## Results for point defects in crystals that contain tin: maximum gap near the Fermi level, outward shift of the neighbours and defect formation energy

Calculations with PBE+D3(BJ) in VASP were carried out for 9 point defects in crystals that contain tin, and the resulting maximum gap near the Fermi level, outward shift of the neighbours and defect formation energy are collected below.

```
crystal     crystal structure                                                defect  max. gap near the Fermi level (eV)  mean outward shift of neighbours (Å)  defect formation energy (eV)
HfSn2Se6                 C2/m  Se vacancy (next to 1 Hf and 2 Sn), cell of 26 atoms                                 0.2                                   0.3                           1.5
HfSnS4                  P-3m1     Sn-on-S antisite (next to 3 Sn), cell of 24 atoms                                 0.4                                   0.1                           2.0
Sn4Se3S5                   Pm             S vacancy (site 5 of 5), cell of 23 atoms                                 0.4                                   0.0                           1.7
HfSnSe3S                 P3m1                    S-on-Hf antisite, cell of 24 atoms                                 0.5                                  -0.1                           5.2
Sn2Se3S                  P3m1      S-on-Se antisite (site 1 of 3), cell of 24 atoms                                 0.6                                   0.0                          -0.3
MgSn2O3                P2_1/m            O vacancy (next to 4 Sn), cell of 23 atoms                                 0.6                                  -0.1                           3.8
HfSn3SeS7                P3m1             S vacancy (site 3 of 7), cell of 35 atoms                                 0.7                                   0.1                           1.7
PtSn3S8                  C2/m     Pt-on-Sn antisite (site 1 of 2), cell of 24 atoms                                 1.0                                  -0.2                           0.1
SnPb2I4Br2               P3m1             I vacancy (site 2 of 4), cell of 35 atoms                                 1.3                                  -0.2                           2.7
```

The largest maximum gap near the Fermi level in the table is found for the I vacancy in SnPb2I4Br2 (1.3 eV), the smallest for the Se vacancy in HfSn2Se6 (0.2 eV). A larger outward shift of the neighbours mostly goes with a smaller maximum gap near the Fermi level. One departure from this is found for the S vacancy in HfSn3SeS7 compared with the S-on-Hf antisite in HfSnSe3S. The outward shift of the neighbours is larger for the S vacancy in HfSn3SeS7 (0.1 Å against -0.1 Å), but the maximum gap near the Fermi level is larger (0.7 eV against 0.5 eV). If the table is divided, the 5 crystals that contain selenium give a mean maximum gap near the Fermi level of 0.5 eV, and the others give 0.8 eV. The defects considered are neutral, and the energies refer to atoms exchanged with the pure elements.